We ran PBEsol calculations in CP2K on 8 crystals that contain manganese, and the table shows the resulting minimum optical phonon frequency, degree of spin polarisation near the Fermi level and maximum atomic spin moment.

| crystal | min. optical phonon at Γ (cm⁻¹) | degree of spin polarisation (%) | max. spin moment of an atom (μB) |
|---|---|---|---|
| MnPdSb (half-Heusler) | 160 | 44.4 | 4.35 |
| MnCoSb (half-Heusler) | 196 | 85.8 | 3.56 |
| MnAl (P4/mmm) | 288 | 40.6 | 2.59 |
| MnB2 (P6/mmm) | 390 | 0.3 | 2.04 |
| MnNiSb (half-Heusler) | 182 | 92.3 | 4.00 |
| MnBi (NiAs type) | 88 | 0.9 | 3.97 |
| MnCrTe2 (Pmma) | 67 | 6.3 | 4.11 |
| MnPtSb (half-Heusler) | 171 | 60.2 | 4.27 |

The minimum optical phonon frequency and the maximum atomic spin moment broadly move in opposite directions here, with a higher minimum optical phonon frequency typically paired with a smaller maximum atomic spin moment. One exception to this is MnPdSb, which has a higher minimum optical phonon frequency than MnCrTe2 (160 cm⁻¹ against 67 cm⁻¹), yet its maximum atomic spin moment of 4.35 μB is larger than the 4.11 μB of MnCrTe2. Moving down the group in the series MnNiSb 182 cm⁻¹, MnPdSb 160 cm⁻¹, MnPtSb 171 cm⁻¹, the minimum optical phonon frequency does not change monotonically.